The rows hold 8 crystals of three elements. Their band gap and effective hole mass are calculated values, obtained with GLLB-SC in GPAW 26.7.0. All crystal structures had been relaxed with r2SCAN+rVV10 before these calculations. Unlike the other values, mean atomic mass is taken directly from the formula.

| crystal | band gap (eV) | mean atomic mass (u) | hole mass (mₑ) |
|---|---|---|---|
| GaB2N3 (Amm2) | 5.99 | 22.2 | 2.44 |
| Ga2BN3 (Amm2) | 4.16 | 32.0 | 2.66 |
| Hg2MoO4 (C2/c) | 2.58 | 80.2 | 0.66 |
| W4TeS7 (R3m) | 1.65 | 90.6 | 0.86 |
| Sn4Se3S (Pm) | 1.15 | 93.0 | 0.39 |
| Mo4Te5Se3 (Cm) | 0.98 | 104.9 | 1.75 |
| Sn8Te5S3 (Cm) | 0.95 | 105.2 | 0.46 |
| Pb2SeS (P4mm) | 0.84 | 131.4 | 0.15 |

Effective hole mass and band gap go together, as a rule. A larger effective hole mass mostly comes with a larger band gap. One exception is Mo4Te5Se3. Its effective hole mass is larger than that of Hg2MoO4, 1.75 mₑ against 0.66 mₑ. Yet its band gap is smaller, 0.98 eV against 2.58 eV.

The crystals that contain sulfur, 4 of them, have a mean effective hole mass of 0.47 mₑ. For those that do not, it is 1.88 mₑ. The largest effective hole mass belongs to Ga2BN3 (2.66 mₑ), and the smallest effective hole mass to Pb2SeS (0.15 mₑ).